Each row gives one of 11 crystals of space group I4/mmm, with the elastic constant C13, formation energy, shear modulus and elastic constant C44 calculated with PET-MAD-S 1.6 in UPET 0.3.1.

| crystal | C13 (GPa) | formation energy (eV/atom) | shear modulus (GPa) | C44 (GPa) |
|---|---|---|---|---|
| Sr3Sc2S6 | 29 | −2.28 | 21.7 | 14 |
| Zr2HfN3 | 79 | −1.96 | 133.9 | 101 |
| Hf5C2N3 | 74 | −1.65 | 160.4 | 132 |
| MgPb2TeSe2 | 18 | −0.79 | 17.0 | 5 |
| Ta3NbC4 | 77 | −0.73 | 138.8 | 88 |
| SnPb4Se5 | 15 | −0.63 | 22.8 | 13 |
| Ta2W3CN4 | 204 | −0.38 | 104.5 | 47 |
| Ta3Pd2 | 143 | −0.28 | 48.1 | 94 |
| NbGe2 | 50 | −0.22 | 132.7 | 157 |
| Rh2IrSn | 173 | −0.16 | 90.6 | 109 |
| TaV6 | 101 | 0.01 | 27.6 | 16 |

At 160.4 GPa, the shear modulus of Hf5C2N3 is the highest in the table. That of MgPb2TeSe2, at 17.0 GPa, is the lowest. A higher elastic constant C44 mostly goes with a higher shear modulus. Rh2IrSn has a higher elastic constant C44 than Ta3NbC4 (109 GPa against 88 GPa). Its shear modulus, at 90.6 GPa, is nevertheless lower than the 138.8 GPa of Ta3NbC4. A further exception: Ta3Pd2 has a higher elastic constant C44 than Ta2W3CN4 (94 GPa against 47 GPa), while the shear modulus of Ta3Pd2 (48.1 GPa) is lower than that of Ta2W3CN4 (104.5 GPa). A mean shear modulus of 134.6 GPa holds for the 3 crystals that contain carbon, and one of 61.8 GPa for the others.